Table: formation energy, mean nearest-neighbour distance and density of crystals that contain tin

For 18 crystals that contain tin, we calculated the formation energy, mean nearest-neighbour distance and density with MACE-MPA-0, using MACE. The results are collected in the following table.

\begin{tabular}{lrrrr}
\hline
crystal & structure & formation energy (eV/atom) & mean nearest-neighbour distance (Å) & density (g/cm³) \\
\hline
Ba10Al10InSn & Pmm2 & -0.315 & 3.189 & 4.3 \\
AuPtSn6Bi2 & C2 & -0.150 & 2.859 & 9.5 \\
SiSn & rock salt & 0.320 & 2.811 & 5.5 \\
AuSn & P6\_3/mmc & -0.070 & 2.784 & 9.2 \\
HfSnTe4 & I-4 & -0.298 & 2.761 & 5.6 \\
Ge3SnS4 & Pmmm & -0.238 & 2.737 & 4.5 \\
CuAuSn2 & P3m1 & -0.113 & 2.695 & 9.6 \\
Ge3Sn & P3m1 & 0.035 & 2.542 & 5.3 \\
La2FeSnS6 & Fm-3m & -0.949 & 2.532 & 4.9 \\
Si6SnPb & R3m & 0.212 & 2.461 & 4.2 \\
HfSnPbC & P3m1 & 0.663 & 2.452 & 9.8 \\
YTlSn2O6 & I-42m & -1.962 & 2.202 & 7.6 \\
CuSn5O6 & Cm & -1.288 & 2.126 & 5.3 \\
ZrSnO4 & Pmma & -2.640 & 2.103 & 5.8 \\
GeSn3C4 & P-43m & 0.670 & 2.069 & 6.6 \\
MgZnSnO4 & Pmma & -2.031 & 2.019 & 5.4 \\
Hf2SiSnO8 & Cmm2 & -2.906 & 1.926 & 7.7 \\
Si2GeSnO8 & R3m & -2.204 & 1.650 & 2.5 \\
\hline
\end{tabular}

For these crystals, the density and the formation energy appear to be unrelated. SiSn and MgZnSnO4 have nearly the same density (5.5 g/cm³ and 5.4 g/cm³), but clearly different values of the formation energy: 0.320 eV/atom and -2.031 eV/atom.